The table lists maximum shift of a host atom and outward shift of the neighbours for 13 germanium vacancies, calculated with PBE in GPAW 26.7.0.

```
crystal     crystal structure                                                defect  max. shift of a host atom (Å)  mean outward shift of neighbours (Å)
Ge7Pb                    P3m1            Ge vacancy (site 4 of 7), cell of 31 atoms                           2.16                                 -0.61
Si5Ge8Sn3                  Cm            Ge vacancy (site 5 of 8), cell of 31 atoms                           2.08                                 -0.52
Si4Ge2SnC3               P3m1            Ge vacancy (3-fold site), cell of 29 atoms                           0.50                                 -0.47
GeO2                 P4_32_12                          Ge vacancy, cell of 23 atoms                           0.63                                 -0.37
SiGe3                    P3m1            Ge vacancy (site 4 of 9), cell of 35 atoms                           0.43                                 -0.36
Si7Ge3                     Cm            Ge vacancy (site 2 of 3), cell of 29 atoms                           0.46                                 -0.34
SiGe                       Cm            Ge vacancy (site 6 of 6), cell of 35 atoms                           0.47                                 -0.29
Si5Ge3                     Cm            Ge vacancy (site 3 of 3), cell of 31 atoms                           0.33                                 -0.27
SiGe7                    Pmm2            Ge vacancy (site 2 of 5), cell of 31 atoms                           0.27                                 -0.23
Si2Ge                      Cm  Ge vacancy (next to 2 Ge and 2 Si), cell of 23 atoms                           0.31                                 -0.19
Ta10Si3Ge3               Fmm2  Ge vacancy (next to 1 Si and 8 Ta), cell of 31 atoms                           0.17                                 -0.08
GeI2                        –                   Ge vacancy, sheet, cell of 35 atoms                           0.11                                  0.06
Si3Ge3N8                 R-3m            Ge vacancy (6-fold site), cell of 27 atoms                           0.07                                  0.07
```

A larger maximum shift of a host atom generally goes with a smaller outward shift of the neighbours here, though not in every case. One exception: the maximum shift of a host atom of the Ge vacancy in SiGe is larger than that of the Ge vacancy in SiGe3, 0.47 Å against 0.43 Å, yet its outward shift of the neighbours, -0.29 Å, is larger than -0.36 Å. Maximum shift of a host atom spans from 0.07 Å for the Ge vacancy in Si3Ge3N8 to 2.16 Å for the Ge vacancy in Ge7Pb.